The ionisation energy and band gap of films with (001) faces that contain chlorine from calculation

For 10 films with (001) faces that contain chlorine, the ionisation energy and band gap were computed with GPAW using HSE06@PBE. The values are collected in the table below. Geometries were taken from an earlier relaxation with PBEsol.

| crystal | crystal structure | film | ionisation energy (eV) | band gap (eV) |
|---|---|---|---|---|
| RbCl(001) | rock salt | 13.1 Å | 7.061 | 6.08 |
| Na3Ag2Cl5(001) | – | 14 Å, Ag at the surface | 6.902 | 3.20 |
| Na3Li2Cl5(001) | – | 14 Å, Li at the surface | 8.159 | 6.26 |
| KClO4(001) | Pnma | 7.3 Å | 8.889 | 7.65 |
| NaCl(001) | – | 14 Å, Na at the surface | 7.714 | 6.36 |
| K2Na3Cl5(001) | – | 14 Å, K at the surface | 6.563 | 5.86 |
| AgCl(001) | rock salt | 10.9 Å | 6.551 | 2.55 |
| BaCl2(001) | Pnma | 4.7 Å | 8.762 | 7.13 |
| CsCl(001) | rock salt | 10.3 Å | 6.808 | 5.92 |
| Ba2Ca3Cl10(001) | – | 10 Å, Ba at the surface | 6.322 | 5.33 |

Where the ionisation energy is higher, the band gap is usually larger too. The tendency is not without exceptions. Thus Na3Ag2Cl5(001) has a higher ionisation energy than K2Na3Cl5(001) (6.902 eV against 6.563 eV), yet its band gap is smaller: 3.20 eV compared with 5.86 eV. Despite an almost equal ionisation energy, 6.563 eV for K2Na3Cl5(001) and 6.551 eV for AgCl(001), the two crystals show a distinctly different band gap: 5.86 eV and 2.55 eV, respectively.